**Data set on crystals of space group Pm-3m: density, Poisson's ratio and Debye temperature**

Calculated values of density, Poisson's ratio and Debye temperature are given for 19 crystals of space group Pm-3m. All calculations were carried out in UPET at the PET-OMAD-S level.

| crystal | density (g/cm³) | Poisson's ratio | elastic Debye temperature (K) |
|---|---|---|---|
| KNa3I4 | 3.6 | 0.27 | 146 |
| La3PbTe4 | 7.2 | 0.40 | 147 |
| KAg3Br4 | 5.6 | 0.38 | 158 |
| La4Se3S | 6.4 | 0.39 | 186 |
| Sr3PbTe4 | 5.7 | 0.26 | 188 |
| ZnCd3Te4 | 7.3 | 0.34 | 195 |
| Sr3PbSe4 | 5.5 | 0.26 | 229 |
| Sn4SbAs3 | 6.9 | 0.31 | 229 |
| CsK3F4 | 3.2 | 0.28 | 253 |
| La3AlN | 5.8 | 0.30 | 255 |
| Ba4S3O | 4.6 | 0.27 | 258 |
| Y3PbS4 | 5.8 | 0.35 | 270 |
| Sr3SbN | 4.9 | 0.16 | 327 |
| K3NaH4 | 1.5 | 0.18 | 338 |
| KNa3H4 | 1.4 | 0.18 | 421 |
| Na8SO3 | 2.2 | 0.26 | 425 |
| ZrHf3N4 | 12.4 | 0.25 | 518 |
| GaIn3N4 | 8.2 | 0.25 | 522 |
| Zr3TaC4 | 8.6 | 0.22 | 618 |

An inverse relation between Debye temperature and Poisson's ratio is observed: a higher Debye temperature mostly goes with a lower Poisson's ratio. This does not hold for Y3PbS4 compared with Sr3PbTe4. With a higher Debye temperature, 270 K versus 188 K, Y3PbS4 nonetheless has a higher Poisson's ratio, 0.35 versus 0.26. The Poisson's ratios range from 0.16 for Sr3SbN to 0.40 for La3PbTe4.